**Exercise on point defects in crystals that contain selenium: distance to the site's neighbours, substitution energy and change in volume per atom**

For this exercise we calculated the distance to the site's neighbours, substitution energy and change in volume per atom of 14 point defects in crystals that contain selenium with PBE, using the unnamed code, and collected the results in the table.

```
crystal       crystal structure                                                               defect  mean distance to neighbours (Å)  substitution energy (eV)  change in volume (%)
Cd5Hg2Te6Se                Imm2                                            P-doped, cell of 28 atoms                             2.53                      1.37                  −2.6
Mg3Cd3Se5S                 P3m1                                            P-doped, cell of 48 atoms                             2.53                      1.99                  −0.6
Mg4TeSe3                    R3m   As-doped, −3% biaxial strain in the (0001) plane, cell of 32 atoms                             2.56                      2.58                   0.7
AlCuSiSe4                  Ama2                                           Mg-doped, cell of 42 atoms                             2.57                     −1.86                   1.8
AlInHgSe2S2                  C2                                           Ag-doped, cell of 35 atoms                             2.58                      0.89                  −0.5
Zn2Cd2Te3Se                 R3m                                           As-doped, cell of 32 atoms                             2.60                      1.73                  −0.4
Cd2TeSe                     R3m                                           As-doped, cell of 28 atoms                             2.61                      1.75                  −0.4
Cu2GeSe3                   Imm2                                           In-doped, cell of 30 atoms                             2.64                     −0.70                   1.1
AlAgSeS                     R3m   Sb-doped, +3% biaxial strain in the (0001) plane, cell of 28 atoms                             2.72                      1.01                   1.3
AlAgSe2              I2_12_12_1  Pb-doped, −1.5% biaxial strain in the (100) plane, cell of 32 atoms                             2.94                      1.42                   2.9
Mg4ZnHgSe2S4                 Cm                                            I-doped, cell of 24 atoms                             2.94                      1.76                   5.3
CdHgTeSe                    R3m                                           Cl-doped, cell of 28 atoms                             3.05                      0.03                   2.3
EuY2Se4                   I-42d                                           Ca-doped, cell of 28 atoms                             3.10                      0.10                   0.4
NaLaSeO                     R3m                                            I-doped, cell of 52 atoms                             3.34                      1.40                   2.9
```

Crystals with a larger distance to the site's neighbours mostly have a larger change in volume per atom as well, although this is a tendency rather than a strict rule. Ca-doped EuY2Se4 and Mg-doped AlCuSiSe4 go against this. The distance to the site's neighbours is larger for Ca-doped EuY2Se4 (3.10 Å) than for Mg-doped AlCuSiSe4 (2.57 Å), whereas the change in volume per atom of Ca-doped EuY2Se4, 0.4 %, is smaller than that of Mg-doped AlCuSiSe4, 1.8 %. With a distance to the site's neighbours of 2.53 Å and 2.56 Å, P-doped Cd5Hg2Te6Se and As-doped Mg4TeSe3 are almost alike in this respect. Their change in volume per atom is not: −2.6 % against 0.7 %.